### Point defects in crystals that contain antimony: distance to the site's neighbours and change in volume per atom

Each of the 9 point defects in crystals that contain antimony in the table has its distance to the site's neighbours and change in volume per atom listed, as calculated with PBE in SIESTA.

```
crystal     crystal structure                                             defect  mean distance to neighbours (Å)  change in volume (%)
AlIn2SbP2                P3m1                         Sn-doped, cell of 36 atoms                            2.660                  0.79
GaSb              zinc blende                                           6.25% Se                            2.686                  0.12
In6SbAs5                 P3m1                                           16.7% Cd                            2.707                 -0.51
GaIn2SbAs2               P3m1                                             25% Sn                            2.738                  2.44
GaAlSb2                 P-4m2                                             25% Cd                            2.781                  1.73
In2SbP                  P-4m2                                           12.5% Sn                            2.792                  1.55
InSb                   Cmc2_1  25% Ti, +3.6% biaxial strain in the (11-20) plane                            2.813                 -2.44
Cd6SnSb                P4/mmm                                           16.7% Pb                            3.319                  4.37
Rb2Ca2SbAs               P4mm    25% Ba, +1.5% biaxial strain in the (001) plane                            4.075                 -0.21
```

The distances to the site's neighbours do not follow the changes in volume per atom in any recognisable pattern. The 5 crystals that contain indium have a mean distance to the site's neighbours of 2.742 Å. The others average 3.215 Å.